The following table holds results for 8 point defects in crystals that contain oxygen, namely their maximum atomic spin moment, change in volume per atom and substitution energy. These were computed with PBEsol in VASP 6.6.1.

| crystal | crystal structure | defect | max. spin moment of an atom (μB) | change in volume (%) | substitution energy (eV) |
|---|---|---|---|---|---|
| Ti3VO8 | Cmmm | Sc-doped, cell of 24 atoms | 0.557 | 2.040 | −0.467 |
| MgZn3O4 | I-42m | Ni-doped, cell of 32 atoms | 1.531 | −0.247 | 2.503 |
| Na2MgC2O6 | R-3 | Ga-doped, cell of 44 atoms | 0.123 | 3.914 | 3.151 |
| YTaO4 | P2/c | W-doped, cell of 24 atoms | 0.682 | −0.093 | 3.603 |
| GeO2 | P4_2/mnm | N-doped, cell of 24 atoms | 0.555 | 0.929 | 4.305 |
| Cs3AlO3 | P2_1/c | P-doped, cell of 28 atoms | 0.304 | 6.363 | 5.072 |
| Ba3ZrTi2O9 | Cmm2 | N-doped, cell of 30 atoms | 0.482 | 0.840 | 5.101 |
| LaTa3O9 | C2/m | N-doped, cell of 26 atoms | 0.446 | 0.806 | 5.399 |

As a general tendency, the change in volume per atom and the maximum atomic spin moment move in opposite directions: crystals whose change in volume per atom is larger usually have a smaller maximum atomic spin moment. This does not hold for Sc-doped Ti3VO8 and N-doped LaTa3O9. Although Sc-doped Ti3VO8 has the larger change in volume per atom of the two (2.040 % against 0.806 %), its maximum atomic spin moment is larger, at 0.557 μB against 0.446 μB. The defect energies are given for neutral defects, with atoms exchanged with the pure elements.